## Minimum optical phonon frequency and volume per atom of crystals of three elements

For 11 crystals of three elements, the minimum optical phonon frequency and volume per atom given below were obtained from rev-vdW-DF2 calculations performed in CP2K.

| crystal | structure | min. optical phonon at Γ (cm⁻¹) | volume per atom (Å³) |
|---|---|---|---|
| Si2SnC | Fmm2 | 139 | 19.1 |
| Al2AsP | P-4m2 | 118 | 22.1 |
| Cs3RbI4 | Im-3m | 26 | 46.6 |
| Si2GeSn | Pmm2 | 75 | 24.8 |
| MgTiO3 | R-3 | 235 | 10.5 |
| ZnIn2Ag | Heusler | 43 | 21.8 |
| GePbAs2 | R3m | 34 | 31.8 |
| ReSeS | R3m | 155 | 18.7 |
| BaPd2P2 | P4/mmm | 87 | 20.9 |
| B2SbP | R3m | 150 | 15.1 |
| In2TeSe | R3m | 39 | 33.6 |

Cs3RbI4 has the largest volume per atom in the table (46.6 Å³), and MgTiO3 the smallest volume per atom (10.5 Å³). For the majority of entries, a higher minimum optical phonon frequency is accompanied by a smaller volume per atom. The tendency does not hold for Al2AsP relative to ZnIn2Ag: with 118 cm⁻¹ against 43 cm⁻¹, Al2AsP has the higher minimum optical phonon frequency, but its volume per atom of 22.1 Å³ is larger than that of ZnIn2Ag, 21.8 Å³.